Antimony-doped crystals that contain germanium: change in volume per atom, substitution energy, maximum gap near the Fermi level and distance to the site's neighbours

For 13 antimony-doped crystals that contain germanium, the change in volume per atom, substitution energy, maximum gap near the Fermi level and distance to the site's neighbours given here were calculated with PBE, using VASP 6.6.1.

```
crystal    crystal structure                      defect  change in volume (%)  substitution energy (eV)  max. gap near the Fermi level (eV)  mean distance to neighbours (Å)
SiGe5N8                   Pm  Sb-doped, cell of 28 atoms                 3.612                     3.513                                 1.5                           2.0505
Si3Ge3N8                P31c  Sb-doped, cell of 28 atoms                 4.675                     6.085                                 1.3                           2.0622
Si5GeN8                  I-4  Sb-doped, cell of 28 atoms                 5.065                     5.862                                 1.3                           2.1214
Ge3N4                 P6_3/m  Sb-doped, cell of 28 atoms                 3.540                     3.308                                 1.2                           2.0509
Si7Ge3                  Imm2  Sb-doped, cell of 30 atoms                 1.256                     1.073                                 0.5                           2.6061
SiGe             zinc blende  Sb-doped, cell of 32 atoms                 1.419                     1.133                                 0.5                           2.6052
Si3Ge2                    Cm  Sb-doped, cell of 30 atoms                 1.883                     1.032                                 0.5                           2.6273
Si3Ge                   R-3m  Sb-doped, cell of 32 atoms                 1.179                     1.046                                 0.5                           2.5838
Si5Ge                   C2/m  Sb-doped, cell of 24 atoms                 1.552                     0.917                                 0.4                           2.5995
GeSnTeS                  R3m  Sb-doped, cell of 28 atoms                -0.260                     1.236                                 0.4                           2.6606
Ge3TeSeS                  Cm  Sb-doped, cell of 24 atoms                 0.367                     1.129                                 0.4                           2.7735
GeSn2Te2S               P3m1  Sb-doped, cell of 24 atoms                 1.601                     0.577                                 0.4                           3.0341
Si3Ge5                  P3m1  Sb-doped, cell of 32 atoms                 2.822                     0.860                                 0.2                           2.6558
```

Of all entries, the distance to the site's neighbours is largest for Sb-doped GeSn2Te2S and smallest for Sb-doped SiGe5N8, the values being 3.0341 Å and 2.0505 Å respectively. Taken as a whole, the data suggest that a larger distance to the site's neighbours is usually accompanied by a smaller maximum gap near the Fermi level. An exception is Sb-doped Si3Ge2 compared with Sb-doped Si5Ge: its distance to the site's neighbours is larger, 2.6273 Å against 2.5995 Å, yet its maximum gap near the Fermi level, 0.5 eV, is larger than the 0.4 eV of Sb-doped Si5Ge.

Only neutral defects are treated, and the energies assume that atoms are exchanged with the pure elements.